In the table that follows, 17 crystals of three elements are listed together with their formation energy and mean nearest-neighbour distance. These values were not measured but calculated, with PBE in VASP. The mean atomic mass listed in the table followed from the formula alone, not from the calculations.

\begin{tabular}{lrrrr}
\hline
crystal & structure & mean atomic mass (u) & formation energy (eV/atom) & mean nearest-neighbour distance (Å) \\
\hline
GeSnO4 & P2 & 43 & -1.47 & 1.8220 \\
GdGaO3 & C2/m & 55 & -2.53 & 2.0373 \\
GeSiC2 & P4/mmm & 31 & 0.92 & 2.1186 \\
Al4Sb3N & P-43m & 61 & -0.14 & 2.2639 \\
Ga3AsP2 & Cc & 58 & -0.39 & 2.3991 \\
BeAl2Ni3 & P-3m1 & 40 & -0.55 & 2.3999 \\
Ti4SeS7 & R3m & 41 & -1.25 & 2.4057 \\
Fe2CoNi & Imm2 & 57 & 0.05 & 2.4683 \\
Al7Sb3As4 & R3m & 61 & -0.31 & 2.5359 \\
In3Ni8Bi & P-6m2 & 85 & 0.02 & 2.5418 \\
GaIn3As4 & Pm & 89 & -0.24 & 2.5883 \\
Zr3HfSe8 & C2/m & 90 & -1.27 & 2.6900 \\
GaAuTe2 & R3m & 130 & -0.19 & 2.6970 \\
Zn6GaBi & R-3m & 84 & 0.12 & 2.7026 \\
ZrHfSi2 & Pmmn & 81 & -0.51 & 2.7165 \\
Li6AlPb5 & P3m1 & 92 & -0.20 & 3.0098 \\
CsPbBr3 & Pnma & 116 & -1.41 & 3.1516 \\
\hline
\end{tabular}

The values of the formation energy spanned the range between GdGaO3, with -2.53 eV/atom, and GeSiC2, with 0.92 eV/atom. The mean nearest-neighbour distance and the formation energy did not show any clear connection here. For Zr3HfSe8 and Zn6GaBi, the mean nearest-neighbour distance was almost the same (2.6900 Å and 2.7026 Å), while the formation energy was not (-1.27 eV/atom and 0.12 eV/atom).